# Computed band gap, minimum optical phonon frequency, isotopically pure lattice thermal conductivity at 300 K and mean nearest-neighbour distance, crystals that contain cadmium

This table collects band gap, minimum optical phonon frequency, isotopically pure lattice thermal conductivity at 300 K and mean nearest-neighbour distance for 12 crystals that contain cadmium, all obtained from PBEsol calculations in the unnamed code.

```
crystal       structure  band gap (eV)  min. optical phonon at Γ (cm⁻¹)  lattice thermal conductivity at 300 K, single isotopes (W/(m K))  mean nearest-neighbour distance (Å)
Zn3CdSeS3          P3m1          1.316                               40                                                              11.0                               2.3603
Cd2TeS              R3m          0.000                               33                                                               4.7                               2.5953
MgCd2Te3           Imm2          1.194                               36                                                               4.6                               2.7936
MgCd2Se3           P3m1          0.892                               22                                                               5.1                               2.6019
CdPbAs2           I-42d          0.000                               34                                                               6.5                               2.6540
In2CdTe4            I-4          0.805                               45                                                               2.0                               2.8076
Cd3TeS2            P3m1          0.000                               28                                                               4.4                               2.5641
Zn3CdSeS3           R3m          1.432                               63                                                              12.1                               2.3697
Zn2CdTe3           P3m1          0.819                               22                                                               4.8                               2.6581
CdSnAsP      I2_12_12_1          0.000                               47                                                              11.2                               2.5593
Cd2TeSe           I-42d          0.505                               37                                                               4.8                               2.6837
MgCd5Te4Se2        P3m1          0.429                               18                                                               3.4                               2.7247
```

The extremes of isotopically pure lattice thermal conductivity at 300 K are 12.1 W/(m K) for Zn3CdSeS3 (R3m) and 2.0 W/(m K) for In2CdTe4. Most crystals with a larger mean nearest-neighbour distance show a lower isotopically pure lattice thermal conductivity at 300 K.

The tendency does not hold for Zn2CdTe3 and Cd3TeS2. Although Zn2CdTe3 has the larger mean nearest-neighbour distance, 2.6581 Å against 2.5641 Å, its isotopically pure lattice thermal conductivity at 300 K of 4.8 W/(m K) is higher than the 4.4 W/(m K) of Cd3TeS2. For the 7 crystals that contain tellurium, the mean isotopically pure lattice thermal conductivity at 300 K is 4.1 W/(m K), compared with 9.2 W/(m K) for the others.